For this numerical experiment the band gaps of 9 crystals of space group I4mm that contain oxygen were calculated with r2SCAN+rVV10, using VASP 6.6.1, and the results are collected in the following table. As a preliminary step, the crystal structures had been relaxed with PBEsol, and these structures were then used unchanged. No calculation was needed for the mean atomic mass, which is obtained directly from the chemical formula.

```
crystal,band gap (eV),mean atomic mass (u)
SrLaScO4,3.773,48
SrLaAlO4,3.519,45
NaLaTiO4,2.675,39
TaNbO5,1.729,51
W3MoO12,0.601,52
TaVO5,0.419,45
BaSrIrO4,0.000,69
RuWO5,0.000,52
KLaIrO4,0.000,62
```

Crystals with a higher mean atomic mass tend to have a smaller band gap, although the trend is not strict. One pair that departs from this trend is SrLaScO4 and NaLaTiO4. Although the mean atomic mass of SrLaScO4 is higher (48 u compared with 39 u), its band gap of 3.773 eV is larger than the 2.675 eV found for NaLaTiO4. Splitting the table into the 4 crystals that contain lanthanum and the rest, we obtain mean band gap values of 2.492 eV and 0.550 eV, respectively.